**Crystals of space group P-31m that contain oxygen and their calculated entropy at 298 K, longitudinal speed of sound and lattice parameter a**

The values in the table come from PET-OMAD-S calculations in UPET and give the entropy at 298 K, longitudinal speed of sound and lattice parameter a of 6 crystals of space group P-31m that contain oxygen.

```
crystal,entropy at 298 K (J/(K·mol of atoms)),longitudinal speed of sound (km/s),a (Å)
SrAs2O6,17.66,6.3,4.9336
HgAs2O6,19.07,5.2,4.9399
PbAs2O6,19.83,5.4,4.9575
SrSb2O6,20.44,5.3,5.3099
Ta2PbO6,24.99,4.2,5.3167
PbSb2O6,22.70,4.7,5.3429
```

PbSb2O6 has the largest lattice parameter a in the table, 5.3429 Å, and SrAs2O6 has the smallest, 4.9336 Å. In most cases, a crystal with a higher entropy at 298 K also has a larger lattice parameter a. The tendency does not hold for Ta2PbO6 and PbSb2O6. With 24.99 J/(K·mol of atoms) against 22.70 J/(K·mol of atoms), Ta2PbO6 has the higher entropy at 298 K, yet its lattice parameter a is smaller: 5.3167 Å against 5.3429 Å.